Volume per atom, density and band gap calculated for crystals of space group C2/m that contain oxygen

The table summarizes the volume per atom, density and band gap computed for 8 crystals of space group C2/m that contain oxygen, using the PBEsol method as implemented in VASP.

| crystal | volume per atom (Å³) | density (g/cm³) | band gap (eV) |
|---|---|---|---|
| BaMoAs2O8 | 15.1 | 4.7 | 0.00 |
| LiO | 8.8 | 2.2 | 2.60 |
| NiCuO2 | 10.1 | 6.3 | 0.00 |
| YScSi2O7 | 12.1 | 3.8 | 4.64 |
| Ag2CO3 | 12.6 | 6.0 | 0.24 |
| Ca2Ti3O8 | 12.2 | 3.7 | 2.78 |
| TaPO | 19.0 | 6.6 | 0.00 |
| Ga3WMo2O12 | 10.6 | 6.8 | 0.00 |

A higher density is generally accompanied by a smaller band gap, although the trend is not strict. This tendency is not followed by YScSi2O7 and LiO. Although the density of YScSi2O7 is higher (3.8 g/cm³ against 2.2 g/cm³), its band gap of 4.64 eV is larger than the 2.60 eV of LiO. It is known that PBEsol tends to give band gaps below the measured values.